# Electron affinity, minimum direct gap and ionisation energy of single layers that contain sulfur: calculated values

In the table, calculated values of the electron affinity, minimum direct gap and ionisation energy are given for 13 single layers that contain sulfur. The calculations were performed with SIESTA at the vdW-DF-cx level. The geometries used were obtained from a preceding relaxation with PBE+D3(BJ).

```
crystal    electron affinity (eV)  minimum direct gap (eV)  ionisation energy (eV)
InS                          4.34                      2.0                    6.30
SnS2                         5.31                      1.8                    6.82
Sn5Se3S7                     5.26                      1.0                    6.22
W2MoS6                       4.11                      1.9                    5.97
Ga3SeS2                      3.66                      2.5                    6.01
ZrHfS4                       5.28                      1.0                    6.31
Ti2Sn3S10                    5.59                      0.9                    6.45
In2SeS                       4.31                      1.9                    6.11
WMoS4                        4.16                      1.8                    5.99
Hf2TiSnS8                    5.81                      0.9                    6.40
ZrHf3S8                      5.22                      1.1                    6.31
HfS2                         5.15                      2.0                    6.29
WS2                          3.83                      2.0                    5.80
```

Crystals with a larger electron affinity tend to have a higher ionisation energy as well. Not every pair fits. For Sn5Se3S7 the electron affinity is 5.26 eV and the ionisation energy is 6.22 eV. For InS they are 4.34 eV and 6.30 eV. The ionisation energy of Sn5Se3S7 is lower, although its electron affinity is larger. The largest electron affinity in the table is found for Hf2TiSnS8 (5.81 eV), and the smallest for Ga3SeS2 (3.66 eV).